Mean nearest-neighbour distance, ionisation energy and minimum direct gap computed for films that contain germanium

The table below lists the mean nearest-neighbour distance, ionisation energy and minimum direct gap of 16 films that contain germanium, all calculated with r2SCAN in VASP.

```
crystal            crystal structure    film  mean nearest-neighbour distance (Å)  ionisation energy (eV)  minimum direct gap (eV)
SiGeO4(001)                     P2_1  21.1 Å                                 1.65                     8.3                    3.499
Al2Ge2O7(001)                   C2/c  13.7 Å                                 1.74                     8.2                    4.124
GeSnO4(001)                   I4_1/a   8.0 Å                                 1.83                     8.2                    1.956
TiGeO4(100)                    I-4m2   7.4 Å                                 1.83                     7.6                    3.530
GeO2(100)                     rutile   8.9 Å                                 1.85                     8.9                    2.915
Sc2HfGeO7(010)                    Cm   8.8 Å                                 1.88                     7.0                    4.453
ZrGeO4(010)                     Cmmm  13.4 Å                                 1.92                     7.7                    1.767
Si2GeSnC2(11-20)                P3m1   3.5 Å                                 1.93                     5.2                    1.153
CdCu2GeSe4(100)                I-42m   5.7 Å                                 2.34                     5.4                    1.013
CdGeAs2(110)                   I-42d   6.4 Å                                 2.45                     5.3                    0.701
GeSnTeSe(11-20)                  R3m   6.3 Å                                 2.64                     4.9                    1.088
CsGeBr2Cl(010)                    Cm  12.0 Å                                 2.69                     6.0                    3.024
GeSn2Te2Se(11-20)               P3m1   6.4 Å                                 2.71                     4.9                    1.044
Mg2Ge(111)              antifluorite   7.4 Å                                 2.71                     3.4                    1.220
Ge2BiSbTe5(010)                   Cm   6.1 Å                                 2.77                     4.7                    1.049
Sc2GeTe4(100)                  I-4m2   5.8 Å                                 2.78                     5.1                    1.388
```

There is a tendency for a larger mean nearest-neighbour distance to go with a lower ionisation energy. It is a tendency, not a strict rule. An example that does not fit is CsGeBr2Cl(010), whose mean nearest-neighbour distance of 2.69 Å is larger than the 1.93 Å of Si2GeSnC2(11-20), while its ionisation energy, at 6.0 eV, is higher than the 5.2 eV of Si2GeSnC2(11-20). Another pair that does not fit is GeO2(100) and Al2Ge2O7(001). Although GeO2(100) has the larger mean nearest-neighbour distance, at 1.85 Å versus 1.74 Å, its ionisation energy is higher: 8.9 eV against 8.2 eV for Al2Ge2O7(001). Although CsGeBr2Cl(010) and Mg2Ge(111) hardly differ in mean nearest-neighbour distance (2.69 Å, 2.71 Å), they differ clearly in ionisation energy (6.0 eV, 3.4 eV). Of the crystals in the table, Sc2GeTe4(100) has the largest mean nearest-neighbour distance (2.78 Å) and SiGeO4(001) the smallest mean nearest-neighbour distance (1.65 Å).